This table contains 8 crystals of space group P-6 with their mean nearest-neighbour distance and lattice parameter c, calculated with PBE+D3(BJ) in VASP 6.6.1.

| crystal | mean nearest-neighbour distance (Å) | c (Å) |
|---|---|---|
| AlGa2B3N6 | 1.5586 | 6.8005 |
| Sc2AlB3N6 | 1.5916 | 6.4371 |
| AlIn2B3N6 | 1.5991 | 6.7658 |
| Si4GeC7 | 1.6720 | 6.5852 |
| Si4PbC7 | 1.6975 | 6.5469 |
| Si4SnC7 | 1.6902 | 6.5111 |
| Ba3Na3BiP2 | 3.1606 | 4.7921 |
| Sr6AlGaN6 | 2.1671 | 5.3768 |

Mean nearest-neighbour distance: maximum 3.1606 Å for Ba3Na3BiP2, minimum 1.5586 Å for AlGa2B3N6. Crystals with a larger lattice parameter c tend to have a smaller mean nearest-neighbour distance. The tendency does not hold for Si4GeC7 compared with Sc2AlB3N6. Although Si4GeC7 has the larger lattice parameter c (6.5852 Å, against 6.4371 Å for Sc2AlB3N6), its mean nearest-neighbour distance of 1.6720 Å is larger than the 1.5916 Å of Sc2AlB3N6. Mean nearest-neighbour distance increases at every step down the group in the series Si4GeC7 1.6720 Å, Si4SnC7 1.6902 Å, Si4PbC7 1.6975 Å.